This table holds calculated elastic constant C33 and Debye temperature for 11 crystals that contain oxygen. The calculations used rigid-ion Morse and were run in LAMMPS.

```
crystal,C33 (GPa),elastic Debye temperature (K)
NiSnO3 (R3c),310.04,572.89
TiCo2SnO6 (R3),230.03,508.41
Sc2O3 (R-3),218.53,701.84
ScAl3O6 (R3),413.81,839.34
Mg2ZrTiO6 (P4/mmm),372.56,710.57
MgNi2O3 (P-3m1),334.88,695.74
Mg3ZnO4 (P3m1),182.68,450.10
Mg3Zn4O7 (R3m),223.05,408.60
Cr3FeO6 (R3),350.84,727.37
SrMgO2 (R-3m),211.08,442.91
Mg4ZnO5 (I4/mmm),300.70,768.09
```

In this set, ScAl3O6 has the highest elastic constant C33 and Mg3ZnO4 the lowest elastic constant C33, with values of 413.81 GPa and 182.68 GPa. Where the Debye temperature is higher, the elastic constant C33 is mostly higher too. Against this trend, Sc2O3 has an elastic constant C33 of 218.53 GPa, which is lower than the 310.04 GPa of NiSnO3, although its Debye temperature of 701.84 K is higher than the 572.89 K of NiSnO3. The 3 crystals that contain zinc have a mean elastic constant C33 of 235.48 GPa, the others a mean of 305.22 GPa. For Sc2O3 the elastic constant C33 is 218.53 GPa and for Mg2ZrTiO6 it is 372.56 GPa, a clear difference, even though their Debye temperature values, 701.84 K and 710.57 K, are nearly the same.